**The maximum gap near the Fermi level and defect formation energy of point defects in crystals that contain gallium**

The table below collects the maximum gap near the Fermi level and defect formation energy of 10 point defects in crystals that contain gallium, all of which were calculated with PBEsol in VASP.

```
crystal     crystal structure                                                                                       defect  max. gap near the Fermi level (eV)  defect formation energy (eV)
AlGaO3                    R32                                                          Al-on-Ga antisite, cell of 40 atoms                                 4.1                         -2.98
YGaO3                     R32                                                           Ga-on-Y antisite, cell of 40 atoms                                 2.9                          3.82
Ga3InO6                    R3                                                            In interstitial, cell of 41 atoms                                 1.4                          6.54
ZnGa2O4                spinel                                                                  O vacancy, cell of 27 atoms                                 1.2                          4.98
GaAlP2                    R3m  Al-on-Ga antisite (site 1 of 2), −2.4% biaxial strain in the (0001) plane, cell of 32 atoms                                 1.1                         -0.32
AlGa2InP4                  Cm                                                          In-on-Al antisite, cell of 32 atoms                                 1.0                          0.91
GaInSe2                     –                                           Se vacancy (next to 3 In), sheet, cell of 35 atoms                                 0.9                          2.02
AlGaInN3                 P3m1                                                            Al interstitial, cell of 37 atoms                                 0.6                          2.12
Ga2AsP                  P-4m2                                                                  P vacancy, cell of 31 atoms                                 0.4                          3.45
Ga2In2AsP3                R3m                                                   In vacancy (next to 4 P), cell of 31 atoms                                 0.2                          3.50
```

Of all the crystals listed, the In interstitial in Ga3InO6 shows the highest defect formation energy (6.54 eV), while the lowest defect formation energy belongs to the Al-on-Ga antisite in AlGaO3 (-2.98 eV). In this table, the defect formation energy and the maximum gap near the Fermi level do not appear to be related in any clear way.